The minimum direct gap and Young's modulus given here for 11 crystals that contain oxygen were obtained by calculation, using r2SCAN+D3(BJ)-ATM as implemented in the unnamed code.

| crystal | structure | minimum direct gap (eV) | Young's modulus (GPa) |
|---|---|---|---|
| ZrSi3O8 | P2/m | 1.75 | 428.64 |
| V2O5 | Pmmn | 2.42 | 98.92 |
| ZrHfO4 | Cmmm | 4.22 | 268.97 |
| LaSc2BiO6 | R3 | 3.41 | 174.83 |
| GeO2 | rutile | 2.58 | 376.46 |
| SrCaHf2O6 | Cmmm | 4.28 | 263.31 |
| LaTaSi2O8 | I-4m2 | 3.57 | 197.49 |
| SnO2 | rutile | 1.82 | 255.95 |
| HfO2 | rutile | 4.55 | 281.76 |
| V2O5 | P-1 | 2.34 | 60.05 |
| SnSiO4 | F-43m | 3.78 | 67.62 |

Of all crystals in the table, ZrSi3O8 has the highest Young's modulus (428.64 GPa) and V2O5 (P-1) the lowest (60.05 GPa). Knowing the minimum direct gap of a crystal in this set does not tell you much about its Young's modulus.